The values in the table were obtained from PBEsol calculations in VASP and cover the lattice parameter c, mean nearest-neighbour distance and formation energy of 14 crystals of the NiAs type. The mean atomic mass was derived from the formula of each crystal rather than calculated.

```
crystal  mean atomic mass (u)   c (Å)  mean nearest-neighbour distance (Å)  formation energy (eV/atom)
PbTe                   167.40  7.8515                               3.2426                     −0.3339
PdTe                   117.01  5.6201                               2.7815                     −0.3803
GdAs                   116.09  7.1193                               2.9436                     −1.3795
NaBi                   115.98  5.5615                               2.9840                      0.1222
LiBi                   107.96  5.3151                               2.7664                     −0.2072
WP                     107.41  6.4341                               2.4493                     −0.4184
AgRu                   104.47  9.3796                               2.7051                      0.5793
NbSe                    85.94  6.9916                               2.6184                     −0.6730
MgTe                    75.95  6.8122                               2.9537                     −0.8412
BeTe                    68.31  5.9822                               2.6577                      0.0766
TiSe                    63.42  6.7591                               2.5727                     −1.2022
NiCu                    61.12  8.1683                               2.4699                      0.0176
CoNi                    58.81  8.0128                               2.4455                      0.0054
YN                      51.46  5.9331                               2.4488                     −1.5227
```

Within this set, knowing the mean atomic mass of a crystal said little about its lattice parameter c. In this set, the lattice parameter c was largest for AgRu, with 9.3796 Å, and smallest for LiBi, with 5.3151 Å.